**Density, elastic constant C44 and lattice parameter a of crystals with the Heusler structure**

Below are density, elastic constant C44 and lattice parameter a of 10 crystals with the Heusler structure, calculated with PET-OMat-S using UPET.

<table>
<tr><th>crystal</th><th>density (g/cm³)</th><th>C44 (GPa)</th><th>a (Å)</th></tr>
<tr><td>Li2BSb</td><td>4.05</td><td>8.65</td><td>6.217</td></tr>
<tr><td>KNa2Bi</td><td>3.84</td><td>12.31</td><td>7.980</td></tr>
<tr><td>Sr2NdIn</td><td>4.78</td><td>18.83</td><td>8.451</td></tr>
<tr><td>Sr2SmIn</td><td>4.89</td><td>20.04</td><td>8.427</td></tr>
<tr><td>Zr2HfGa</td><td>8.70</td><td>52.30</td><td>6.903</td></tr>
<tr><td>TiTaRu2</td><td>11.70</td><td>82.87</td><td>6.254</td></tr>
<tr><td>Ni2CuSn</td><td>9.35</td><td>86.07</td><td>5.970</td></tr>
<tr><td>AlCo2Ag</td><td>8.07</td><td>87.80</td><td>5.926</td></tr>
<tr><td>MnNi2Si</td><td>7.26</td><td>91.75</td><td>5.682</td></tr>
<tr><td>CuRh2Sn</td><td>10.75</td><td>94.79</td><td>6.212</td></tr>
</table>

Where the elastic constant C44 is higher, the density is mostly higher as well. MnNi2Si breaks the pattern relative to TiTaRu2, with a higher elastic constant C44 (91.75 GPa vs 82.87 GPa) but a lower density (7.26 g/cm³ vs 11.70 g/cm³). TiTaRu2 tops the table in density with 11.70 g/cm³, while KNa2Bi sits at the bottom with 3.84 g/cm³.